# Maximum zone-centre phonon frequency without LO shift and formation energy across crystals that contain carbon

The table below gives maximum zone-centre phonon frequency without LO shift and formation energy for 11 crystals that contain carbon, all calculated with PBE using the unnamed plane-wave code.

```
crystal           max. phonon at Γ, no LO shift (cm⁻¹)  formation energy (eV/atom)
Zr6CN3 (R3)                                     550.28                     -1.2382
TaGeSnC (Pmm2)                                  581.41                      0.5489
HfNbAlC (P-3m1)                                 610.60                     -0.6427
TaVSiC (R3m)                                    684.51                     -0.4140
Si3Ge3Sn2C2 (Cm)                                705.71                      0.3463
TaNb2CN2 (Imm2)                                 716.56                     -0.8754
Si2GeSnC2 (P3m1)                                758.13                      0.3988
TaBC2 (R3m)                                     796.15                      0.5152
Si2SnC5 (P3m1)                                  966.53                      0.8220
Pt2BC2 (I4/mmm)                                1504.11                      0.9302
Ge2BC2 (I4/mmm)                                1532.77                      0.8825
```

Of all entries, Pt2BC2 has the highest formation energy, at 0.9302 eV/atom, and Zr6CN3 has the lowest, at -1.2382 eV/atom. Crystals with a higher maximum zone-centre phonon frequency without LO shift mostly have a higher formation energy as well, though not in every case. TaNb2CN2 does not fit the trend. Compared with TaGeSnC, its maximum zone-centre phonon frequency without LO shift is higher (716.56 cm⁻¹ against 581.41 cm⁻¹), while its formation energy is lower (-0.8754 eV/atom against 0.5489 eV/atom). With almost equal maximum zone-centre phonon frequencies without LO shift, 705.71 cm⁻¹ for Si3Ge3Sn2C2 and 716.56 cm⁻¹ for TaNb2CN2, the two still differ clearly in formation energy: 0.3463 eV/atom against -0.8754 eV/atom.